Table of density of states near the Fermi level and work function: films that contain aluminium

The density of states near the Fermi level and work function of 6 films that contain aluminium were computed in VASP at the TM level and are listed here. All calculations use structures previously relaxed with r2SCAN.

```
crystal,crystal structure,film,DOS within 0.2 eV of the Fermi level (states/eV per atom),work function (eV)
Al4CoNiRu2(100),I4/mmm,10.4 Å,0.6,4.859
AlWO4(010),P2_1/c,4.5 Å,0.2,4.553
TaAlCu2(110),P4/mmm,10.1 Å,0.6,4.432
NbAl3(100),I4/mmm,3.8 Å,0.9,4.210
TiAlN2(11-20),R-3m,8.7 Å,0.4,3.884
Sc2AlSi2(100),P4/mbm,13.1 Å,0.5,3.575
```

Sorting by the work function leaves the density of states near the Fermi level without a clear pattern. The density of states near the Fermi level ranges from 0.2 states/eV per atom for AlWO4(010) to 0.9 states/eV per atom for NbAl3(100).